# The distance to the site's neighbours and change in volume per atom of point defects in crystals that contain indium

Listed below are the distance to the site's neighbours and change in volume per atom of 18 point defects in crystals that contain indium, as calculated in UPET with PET-MAD-S 1.6.

```
crystal      crystal structure                                              defect  mean distance to neighbours (Å)  change in volume (%)
InHg                      R-3m  6.25% Si, +2.4% biaxial strain in the (0001) plane                            2.867                 −1.33
Lu2InPd2                P4/mbm                                              25% Cu                            2.855                 −1.20
InBP2                      R3m                          Si-doped, cell of 28 atoms                            1.958                 −1.08
ScInN2                    Pmmn                                            12.5% Mg                            2.281                 −0.63
Mg2AlIn                   P2/m                          Zn-doped, cell of 32 atoms                            3.081                 −0.23
Al2GaIn3Sb6                 Cm                                            11.1% Cd                            2.771                 −0.22
Sc2InN3                  P-3m1                          Sn-doped, cell of 48 atoms                            2.236                 −0.09
InAlSb2                  P-4m2    25% Cd, −2.25% biaxial strain in the (001) plane                            2.767                  0.11
Sc3InN                   Pm-3m                                              25% Pb                            3.171                  0.28
Ga3In2N5                   R3m                                               20% O                            2.136                  0.30
LaIn5Ir                 P4/mmm                          Pt-doped, cell of 28 atoms                            2.803                  0.34
CaIn2                     Cmcm   6.25% Pb, +1% biaxial strain in the (10-10) plane                            3.309                  0.51
Sc2AlIn3N6                P3m1                                            11.1% Hg                            2.428                  0.82
In5BiSb4                   R3m                          Pb-doped, cell of 30 atoms                            2.949                  1.08
InS                       Pnnm                                            6.25% Te                            2.883                  1.35
Al2GaInSb4                Amm2                          Sn-doped, cell of 32 atoms                            2.852                  1.35
Al3Ga2InN6                  Pm                          Se-doped, cell of 24 atoms                            2.337                  6.10
YSc2In2N5                  R3m                                              20% Si                            2.828                 12.88
```

The largest distance to the site's neighbours in the table belongs to CaIn2 with 6.25% Pb, at 3.309 Å, while the smallest is that of Si-doped InBP2, at 1.958 Å. The distance to the site's neighbours does not appear to follow the change in volume per atom in any consistent way across this set of crystals. Separating the 7 crystals that contain nitrogen from the remainder gives mean values of the distance to the site's neighbours of 2.488 Å and 2.827 Å, respectively.